### Table of density of states near the Fermi level and Fermi velocity for crystals of two elements

The table lists the density of states near the Fermi level and Fermi velocity of 9 crystals of two elements, calculated with LDA+SOC in GPAW. Geometries were taken from a prior relaxation with PBE+D3(BJ).

```
crystal,structure,DOS within 0.2 eV of the Fermi level (states/eV per atom),mean Fermi velocity (×10⁵ m/s)
SnTe2,CdI2 type,0.550,9.2
WP2,I4/mmm,0.556,6.6
PdTe2,CdI2 type,0.497,6.3
WAs2,I4/mmm,0.589,5.2
TaS2,R-3m,0.508,5.1
WGe2,I4/mmm,0.292,4.6
PtSe2,CdI2 type,0.259,4.5
TiSe2,CdI2 type,0.326,4.1
MoS2,CdI2 type,0.395,3.8
```

The density of states near the Fermi level ranges from 0.259 states/eV per atom for PtSe2 to 0.589 states/eV per atom for WAs2. Crystals with a higher Fermi velocity tend to have a higher density of states near the Fermi level as well. The trend does not hold for SnTe2 compared with WAs2. With a Fermi velocity of 9.2 ×10⁵ m/s against 5.2 ×10⁵ m/s, SnTe2 still has the lower density of states near the Fermi level, 0.550 states/eV per atom against 0.589 states/eV per atom.